# Table of outward shift of the neighbours and maximum shift of a host atom for nickel vacancies

The 12 nickel vacancies in the table below were calculated with SevenNet-0 in SevenNet 0.13.0, and for each we give the outward shift of the neighbours and maximum shift of a host atom.

| crystal | crystal structure | defect | mean outward shift of neighbours (Å) | max. shift of a host atom (Å) |
|---|---|---|---|---|
| MnNi3 | Cu3Au type | Ni vacancy, cell of 31 atoms | 0.0 | 0.07 |
| FeNi6Pt | P4/mmm | Ni vacancy (next to 8 Ni and 4 Pt), cell of 31 atoms | 0.0 | 0.06 |
| NiPdSiGe | P2_1/m | Ni vacancy, cell of 31 atoms | -0.1 | 0.19 |
| Al2NiRu | P4/mmm | Ni vacancy, −3% biaxial strain in the (001) plane, cell of 31 atoms | 0.0 | 0.04 |
| FeNi4 | I4/m | Ni vacancy, cell of 29 atoms | 0.0 | 0.04 |
| Ni7PdSi4Ge4 | Pm | Ni vacancy (site 1 of 5), cell of 31 atoms | 0.0 | 0.26 |
| CdNiO2 | R-3m | Ni vacancy, cell of 31 atoms | 0.1 | 0.14 |
| Ni2Pd | P-3m1 | Ni vacancy, cell of 26 atoms | 0.0 | 0.07 |
| NiSb | NiAs type | Ni vacancy, cell of 47 atoms | 0.0 | 0.07 |
| ZnNi2Cu | Heusler | Ni vacancy, cell of 31 atoms | -0.1 | 0.10 |
| NiPtSi | P3m1 | Ni vacancy (13-fold site), cell of 23 atoms | 0.0 | 0.06 |
| NiF2 | rutile | Ni vacancy, cell of 23 atoms | 0.1 | 0.18 |

Knowing the outward shift of the neighbours of a crystal in this set says little about its maximum shift of a host atom. Of the crystals listed, 3 contain palladium. Their maximum shift of a host atom averages 0.17 Å, against 0.08 Å for the remaining ones.